### Table of density and mean nearest-neighbour distance for crystals of space group P-43m

Here are 8 crystals of space group P-43m with their density and mean nearest-neighbour distance. The values were calculated with PBEsol, using ABINIT. The mean atomic mass is fixed by the formula, so it is not something the calculations produced.

| crystal | density (g/cm³) | mean atomic mass (u) | mean nearest-neighbour distance (Å) |
|---|---|---|---|
| Si7C | 2.523 | 26.08 | 2.1205 |
| B4PN3 | 3.317 | 14.53 | 1.6601 |
| Al4SbAs3 | 3.868 | 56.81 | 2.4974 |
| Zr3TiS8 | 4.096 | 48.17 | 2.4574 |
| SiGe4Sn3 | 5.267 | 84.34 | 2.5189 |
| In4Sb3N | 6.057 | 104.82 | 2.4589 |
| Mo3SiC4 | 6.262 | 45.50 | 1.9310 |
| Zr3HfSe8 | 6.480 | 90.33 | 2.6572 |

As a rough guide, the crystals whose mean atomic mass is higher are mostly also the ones whose density is higher. Compare Al4SbAs3 with Mo3SiC4: the mean atomic mass is 56.81 u for Al4SbAs3 and 45.50 u for Mo3SiC4, so Al4SbAs3 has the higher mean atomic mass. Even so, its density of 3.868 g/cm³ is lower than the 6.262 g/cm³ of Mo3SiC4. You might expect the crystal with heavier atoms to be denser, but Al4SbAs3 is the less dense one. Its atoms occupy 24.39 Å³ each, compared with 12.07 Å³ in Mo3SiC4. As density is mean atomic mass divided by volume per atom, the larger volume is what tips the balance.